Films with (001) faces: band gap and electron affinity

We calculated the band gap and electron affinity for 12 films with (001) faces using HSE06@PBE in GPAW, and the results are gathered in the table. The geometries used here come from an earlier relaxation with PBEsol, not with the method that produced the tabulated values.

| crystal | crystal structure | film | band gap (eV) | electron affinity (eV) |
|---|---|---|---|---|
| PbTe(001) | rock salt | 9.6 Å | 1.1 | 3.53 |
| BaZrS3(001) | Pnma | 10.4 Å | 2.1 | 4.30 |
| ZnP2(001) | P4_12_12 | 18.4 Å | 2.1 | 3.34 |
| SnS2(001) | Fd-3m | 5.2 Å | 2.3 | 4.30 |
| Li3Ag2Br5(001) | – | 14 Å, Ag at the surface | 2.4 | 3.38 |
| HfSO(001) | P2_13 | 8.4 Å | 3.3 | 2.46 |
| HfO2(001) | P4_2/mnm | 8.0 Å | 4.8 | 1.66 |
| Zr3Hf2O10(001) | – | 8 Å, Hf at the surface | 5.1 | 1.50 |
| Ta2ZnO6(001) | C2 | 17.5 Å | 5.6 | 1.72 |
| Na5Br2Cl3(001) | C2/m | 12.8 Å | 5.7 | 1.79 |
| K2Na3Cl5(001) | – | 14 Å, K at the surface | 5.9 | 0.71 |
| Na2SO4(001) | Fddd | 9.3 Å | 6.6 | 1.78 |

The band gap spans a range from 1.1 eV for PbTe(001) up to 6.6 eV for Na2SO4(001), which mark the smallest and largest values in the set. By and large, the band gap and the electron affinity move in opposite directions here: where the band gap is larger, the electron affinity is usually smaller. There are exceptions, Na5Br2Cl3(001) among them. Its band gap (5.7 eV) is larger than that of HfO2(001) (4.8 eV), while its electron affinity (1.79 eV) is larger than that of HfO2(001) (1.66 eV). Na2SO4(001) is another exception. Its band gap is larger than that of Zr3Hf2O10(001) (6.6 eV against 5.1 eV), yet its electron affinity, at 1.78 eV, is larger than the 1.50 eV of Zr3Hf2O10(001). If you separate out the 3 crystals that contain sodium, their mean band gap comes to 6.1 eV. The remaining crystals have a mean of 3.2 eV.